Table of shear modulus, volume per atom and elastic constant C11 for crystals with the zinc-blende structure

This file holds shear modulus, volume per atom and elastic constant C11 for 8 crystals with the zinc-blende structure. The values come from PW91 calculations run in SIESTA 5.4.2.

| crystal | shear modulus (GPa) | volume per atom (Å³) | C11 (GPa) |
|---|---|---|---|
| InAs | 24.90 | 29.808 | 71 |
| CdTe | 13.18 | 36.238 | 52 |
| CdO | 19.95 | 17.005 | 111 |
| HgTe | 11.94 | 36.585 | 51 |
| ZnO | 29.99 | 12.292 | 136 |
| MgO | 42.49 | 12.413 | 130 |
| InN | 46.71 | 16.485 | 145 |
| InP | 30.97 | 26.787 | 86 |

Among these crystals, the volume per atom of HgTe is largest, at 36.585 Å³. The volume per atom of ZnO is smallest, at 12.292 Å³. The table shows a trend. Where the elastic constant C11 is higher, the volume per atom is mostly smaller. Compare InN and ZnO. InN has the higher elastic constant C11, 145 GPa against 136 GPa. But its volume per atom is larger, 16.485 Å³ against 12.292 Å³.